A comparison of lattice parameter a and elastic constant C13 among crystals of space group P-4m2 that contain arsenic

This screening covered 6 crystals of space group P-4m2 that contain arsenic. Their lattice parameter a and elastic constant C13 were computed with PET-OMAD-S+D3(BJ) in UPET 0.3.1 and are collected in the table.

| crystal | a (Å) | C13 (GPa) |
|---|---|---|
| In2SbAs | 4.4024 | 43 |
| Ga2SbAs | 4.1129 | 48 |
| Al2SbAs | 4.1382 | 49 |
| GaInAs2 | 4.1007 | 51 |
| AlGa2In3As6 | 4.1048 | 51 |
| GaAlAs2 | 3.9721 | 55 |

The lattice parameter a ranges from 3.9721 Å for GaAlAs2 to 4.4024 Å for In2SbAs. There is a general trend for the lattice parameter a to fall as the elastic constant C13 rises, although it does not hold for every crystal. The trend has exceptions. Al2SbAs has a higher elastic constant C13 than Ga2SbAs (49 GPa against 48 GPa), yet its lattice parameter a, 4.1382 Å, is larger than that of Ga2SbAs, 4.1129 Å. For the other crystals the mean lattice parameter a is 4.0592 Å, whereas the 3 crystals that contain antimony average 4.2178 Å.